The table below lists the formation energy and volume per atom of 9 crystals that contain silicon, as calculated with PBEsol in the unnamed code.

\begin{tabular}{lrrr}
\hline
crystal & structure & formation energy (eV/atom) & volume per atom (Å³) \\
\hline
SiGe8Sn & Cm & 0.03 & 23.56 \\
Si8GeSn3 & P1 & 0.08 & 23.36 \\
ZrPdSi2Ge2 & C2 & -0.30 & 16.11 \\
NiPd3SiGe3 & Pm & -0.49 & 14.85 \\
CoPtSi & half-Heusler & -0.57 & 13.49 \\
Ni3RuSiGe3 & Pm & -0.42 & 13.17 \\
Zr2Nb3SiCN3 & Cm & -0.94 & 12.82 \\
Ni2Ir2SiGe & P4mm & -0.35 & 12.60 \\
Co2NiSi6 & I4/mmm & -0.57 & 12.59 \\
\hline
\end{tabular}

- As the formation energy increases, the volume per atom mostly increases too.
- Not every pair follows this pattern. For Ni2Ir2SiGe the formation energy is −0.35 eV/atom and for CoPtSi it is −0.57 eV/atom, so Ni2Ir2SiGe has the higher formation energy, yet the volume per atom of Ni2Ir2SiGe, 12.60 Å³, is smaller than the 13.49 Å³ of CoPtSi.
- For the 6 crystals that contain germanium, the formation energy averages −0.24 eV/atom, against −0.69 eV/atom for the other crystals.
- The formation energy is highest for Si8GeSn3, at 0.08 eV/atom, and lowest for Zr2Nb3SiCN3, at −0.94 eV/atom.